**A look at volume per atom and density in crystals of three elements**

For 14 crystals of three elements, we calculated the volume per atom and density. The calculations used PBE and were carried out in VASP. The mean atomic mass is not a computed result. It follows directly from each formula.

| crystal | volume per atom (Å³) | density (g/cm³) | mean atomic mass (u) |
|---|---|---|---|
| SiBi2Te5 (I4mm) | 34.8 | 6.468 | 135.51 |
| Cd3Te2Se (P3m1) | 34.1 | 5.451 | 111.90 |
| Na3RuOs (Pm-3m) | 30.1 | 3.979 | 72.05 |
| Ga4SeS (P4/mmm) | 26.3 | 4.109 | 64.99 |
| Al2InAs3 (Imm2) | 25.3 | 4.306 | 65.59 |
| Ca2CuAs3 (Immm) | 24.9 | 4.094 | 61.41 |
| PtSeS4 (P1) | 24.8 | 4.491 | 67.05 |
| ScAl3F (P4mm) | 23.4 | 2.058 | 28.98 |
| Y2SiO (P-4m2) | 20.8 | 4.439 | 55.47 |
| Sc4SiS2 (P4/mmm) | 20.4 | 3.156 | 38.86 |
| Na2Al2O (I4/mmm) | 18.2 | 2.118 | 23.19 |
| Na2TeC2 (P-3m1) | 18.1 | 3.628 | 39.52 |
| Ti5Si2S (I4/mmm) | 17.3 | 3.921 | 40.95 |
| NaGaF2 (P-3m1) | 15.1 | 3.586 | 32.68 |

At the top of the volume per atom scale sits SiBi2Te5, with 34.8 Å³. At the bottom sits NaGaF2, with 15.1 Å³. As a rule, the volume per atom is larger where the mean atomic mass is higher. The tendency does not hold for Ti5Si2S and ScAl3F. Of the two, Ti5Si2S has the higher mean atomic mass, at 40.95 u compared with 28.98 u. But its volume per atom of 17.3 Å³ is smaller than the 23.4 Å³ of ScAl3F. PtSeS4 and Ga4SeS also go against the trend. PtSeS4 has the higher mean atomic mass, at 67.05 u against 64.99 u. Yet its volume per atom of 24.8 Å³ is smaller than the 26.3 Å³ of Ga4SeS. Among the crystals, 3 contain tellurium. Their mean volume per atom is 29.0 Å³, compared with 22.4 Å³ for the others.